The band gap and mean nearest-neighbour distance listed here for 12 crystals that contain yttrium are calculated values (PBEsol, VASP). The mean atomic mass is not a calculated result but follows from the formula.

```
crystal      structure  band gap (eV)  mean nearest-neighbour distance (Å)  mean atomic mass (u)
LaYPt4Si4         Cmmm           0.00                                2.572                   112
La2YSe3           Immm           0.00                                2.915                   101
YAlCu            P-62m           0.00                                2.713                    60
Y2Ni3S2           R-3m           0.00                                2.347                    60
LaYTaNbO8           C2           3.63                                1.971                    52
Y3AlGaIn3N8       C222           0.71                                2.213                    51
Y2MoGeS8         I-4m2           0.71                                2.295                    50
YScInN3           P2/m           1.03                                2.307                    48
Y2Sc3In3N8          Pm           0.83                                2.286                    48
Y2GeO5            C2/c           4.12                                1.918                    41
YScO3             P3m1           3.62                                2.153                    36
Li3Y             Fm-3m           0.00                                3.087                    27
```

The largest mean nearest-neighbour distance belongs to Li3Y, at 3.087 Å, and the smallest mean nearest-neighbour distance to Y2GeO5, at 1.918 Å. In this table, a larger band gap usually comes with a smaller mean nearest-neighbour distance. An exception: YScInN3 has a larger band gap than Y3AlGaIn3N8 (1.03 eV against 0.71 eV), yet its mean nearest-neighbour distance is larger (2.307 Å against 2.213 Å).

Such calculations cannot tell whether all of these crystals can be prepared. Some of them are known only on paper.